For 8 crystals of space group Cmmm, the volume per atom and density were calculated with revPBE in SIESTA 5.4.2, and the results are collected in the following table. Unlike the other quantities, the mean atomic mass follows from the formula and is not a calculated result.

| crystal | volume per atom (Å³) | mean atomic mass (u) | density (g/cm³) |
|---|---|---|---|
| Ir3WO8 | 11.26 | 74.0 | 10.92 |
| HfTi2Pb3O9 | 13.43 | 69.3 | 8.57 |
| ZrSi | 18.60 | 59.7 | 5.32 |
| HfGeO4 | 11.64 | 52.5 | 7.49 |
| Sr2Cl2O | 24.96 | 52.4 | 3.49 |
| ZrGeO4 | 11.79 | 38.0 | 5.35 |
| TiGeO4 | 10.56 | 30.7 | 4.84 |
| ZrSiO4 | 10.70 | 30.6 | 4.74 |

As a rule, though not without exceptions, the crystals with the higher mean atomic masses are also those with the higher densities. An exception is provided by Sr2Cl2O and TiGeO4. The mean atomic mass is higher for Sr2Cl2O, at 52.4 u compared with 30.7 u, yet the density of Sr2Cl2O is lower, at 3.49 g/cm³ compared with 4.84 g/cm³. Sr2Cl2O is the less dense of the two even though its atoms are heavier. The reason is that they take up more room: the volume per atom is 24.96 Å³ for Sr2Cl2O, against 10.56 Å³ for TiGeO4. In the series TiGeO4 4.84 g/cm³, ZrGeO4 5.35 g/cm³, HfGeO4 7.49 g/cm³, in which a single element is replaced by the next one down its group, the density rises at each step. The crystals HfGeO4 and Sr2Cl2O have nearly the same mean atomic mass (52.5 u and 52.4 u), yet their densities differ clearly (7.49 g/cm³ and 3.49 g/cm³). The values of the density extend from 3.49 g/cm³, obtained for Sr2Cl2O, up to 10.92 g/cm³, obtained for Ir3WO8.